Electron affinity and mean nearest-neighbour distance of films that contain oxygen

The table below covers 15 films that contain oxygen and gives the electron affinity and mean nearest-neighbour distance of each. LDA calculations in Quantum ESPRESSO 7.5 supply every value.

| crystal | crystal structure | film | electron affinity (eV) | mean nearest-neighbour distance (Å) |
|---|---|---|---|---|
| Al2O3(001) | C2/m | 21.7 Å | 3.9 | 1.766 |
| GaAgO2(11-20) | P3m1 | 7.7 Å | 5.4 | 1.907 |
| ZrTiO4(100) | P2_1 | 4.8 Å | 4.8 | 1.897 |
| AlGa3O6(100) | – | 12 Å, Al at the surface | 4.3 | 1.841 |
| AgTcO4(001) | I4_1/a | 11.1 Å | 6.1 | 1.837 |
| Sr3Ca2O5(010) | C2/m | 7.0 Å | 1.6 | 2.271 |
| SiO2(110) | rutile | 14.7 Å | 4.2 | 1.729 |
| LiGaO2(11-20) | R-3m | 4.3 Å | 3.7 | 1.871 |
| YCoO3(11-20) | R-3c | 5.3 Å | 5.1 | 1.913 |
| ZnCdO2(11-20) | R3m | 10.0 Å | 5.3 | 1.953 |
| ScAlO3(11-20) | R3c | 10.1 Å | 3.0 | 1.884 |
| CdSnO3(0001) | R-3 | 4.9 Å | 4.4 | 2.062 |
| CsKO(110) | half-Heusler | 4.7 Å | 1.4 | 2.536 |
| ZnO(100) | P4_2/mnm | 5.6 Å | 4.2 | 1.843 |
| AlGaO3(11-20) | R3c | 4.9 Å | 5.0 | 1.821 |

We see no clear link between the mean nearest-neighbour distance and the electron affinity across this table. At 6.1 eV, the electron affinity of AgTcO4(001) is the largest in the table. CsKO(110) sits at the other end with 1.4 eV.